Table of density, maximum zone-centre phonon frequency without LO shift and minimum optical phonon frequency: crystals of space group I-4 that contain oxygen

For 15 crystals of space group I-4 that contain oxygen we calculated the density, maximum zone-centre phonon frequency without LO shift and minimum optical phonon frequency with PET-OMat-S in UPET. The values are set out in the following table.

| crystal | density (g/cm³) | max. phonon at Γ, no LO shift (cm⁻¹) | min. optical phonon at Γ (cm⁻¹) |
|---|---|---|---|
| Hf2NbVO8 | 7.9 | 760.55 | -69.3 |
| HfSiGe2O8 | 6.7 | 806.21 | -63.8 |
| Gd2WSiO8 | 7.3 | 858.64 | -43.6 |
| VBi2AsO8 | 7.1 | 773.82 | 69.5 |
| Hf2NbAlO8 | 7.8 | 781.44 | 82.4 |
| Zn4SiSnO8 | 4.9 | 823.45 | 85.7 |
| LiCdAsO4 | 4.1 | 762.18 | 119.4 |
| Hf2VAlO8 | 7.4 | 794.72 | 122.1 |
| LiFeAsO4 | 3.5 | 762.59 | 144.1 |
| LiZnAsO4 | 3.7 | 767.15 | 157.7 |
| LiPbBO4 | 5.6 | 875.24 | 158.1 |
| LiZnPO4 | 3.2 | 972.88 | 167.7 |
| LiSnBO4 | 4.1 | 886.75 | 187.3 |
| LiGeBO4 | 3.5 | 893.38 | 222.7 |
| LiSiBO4 | 2.7 | 970.96 | 254.8 |

A higher density tends to go with a lower minimum optical phonon frequency, although not in every case. Hf2NbAlO8 and HfSiGe2O8 are an exception: the density of Hf2NbAlO8 is higher (7.8 g/cm³ against 6.7 g/cm³), but its minimum optical phonon frequency of 82.4 cm⁻¹ is higher than that of HfSiGe2O8 (-63.8 cm⁻¹). Negative entries in the phonon frequency table should be read as imaginary frequencies. They indicate that the structure is unstable as given.